### Calculated elastic constant C12, elastic constant C13 and basal-plane product of resistivity and mean free path of crystals that contain tungsten

Here we report calculated elastic constant C12, elastic constant C13 and basal-plane product of resistivity and mean free path for 6 crystals that contain tungsten. All values come from PBEsol calculations run in the unnamed plane-wave code.

\begin{tabular}{lrrrr}
\hline
crystal & structure & C12 (GPa) & C13 (GPa) & basal-plane product of resistivity and mean free path (×10⁻¹⁶ Ω m²) \\
\hline
ZrWC & P3m1 & 157 & 137 & 31.5 \\
ZrWSi & P3m1 & 106 & 142 & 12.0 \\
VWCN & P3m1 & 220 & 150 & 30.8 \\
WMoC & I4\_1md & 110 & 176 & 11.2 \\
TaWMoP3 & R3 & 135 & 180 & 13.1 \\
WMoB & P3m1 & 151 & 188 & 12.2 \\
\hline
\end{tabular}

Crystals with a higher elastic constant C12 tend to have a larger basal-plane product of resistivity and mean free path as well, though not necessarily without exceptions. One departure concerns VWCN and ZrWC. With 220 GPa, VWCN has a higher elastic constant C12 than ZrWC with 157 GPa, but its basal-plane product of resistivity and mean free path is smaller: 30.8 ×10⁻¹⁶ Ω m² compared with 31.5 ×10⁻¹⁶ Ω m².

At the top end of the basal-plane product of resistivity and mean free path values sits ZrWC with 31.5 ×10⁻¹⁶ Ω m². At the bottom end is WMoC with 11.2 ×10⁻¹⁶ Ω m². The mean basal-plane product of resistivity and mean free path is 12.2 ×10⁻¹⁶ Ω m² among the 3 entries that contain molybdenum and 24.8 ×10⁻¹⁶ Ω m² among those that do not.